Each row of the table is one of 6 point defects in crystals that contain tin, with its maximum gap near the Fermi level, maximum atomic spin moment and distance to the site's neighbours as obtained from r2SCAN calculations in the unnamed plane-wave code.

| crystal | crystal structure | defect | max. gap near the Fermi level (eV) | max. spin moment of an atom (μB) | mean distance to neighbours (Å) |
|---|---|---|---|---|---|
| Sn3N4 | P31c | C-doped, cell of 28 atoms | 0.719 | 0.55 | 2.110 |
| BaSnP2O8 | C2/m | 12.5% Si | 4.284 | 0.55 | 1.620 |
| KSn2Cl5 | I4/mcm | 25% In | 1.666 | 0.27 | 2.565 |
| SnO2 | rutile | 6.25% As | 0.325 | 0.45 | 2.443 |
| Cu2ZnSnSe4 | I-4 | Mo-doped, cell of 32 atoms | 0.304 | 1.50 | 2.457 |
| Si3Ge2SnN8 | Pm | Al-doped, cell of 28 atoms | 2.702 | 0.23 | 1.849 |

- Of the crystals in the table, KSn2Cl5 with 25% In has the largest distance to the site's neighbours, at 2.565 Å, and BaSnP2O8 with 12.5% Si has the smallest, at 1.620 Å.
- In this table, a larger distance to the site's neighbours mostly goes along with a smaller maximum gap near the Fermi level.
- SnO2 with 6.25% As and KSn2Cl5 with 25% In are one counterexample. The distance to the site's neighbours of KSn2Cl5 with 25% In (2.565 Å) is larger than that of SnO2 with 6.25% As (2.443 Å), but the maximum gap near the Fermi level of KSn2Cl5 with 25% In (1.666 eV) is larger than that of SnO2 with 6.25% As (0.325 eV).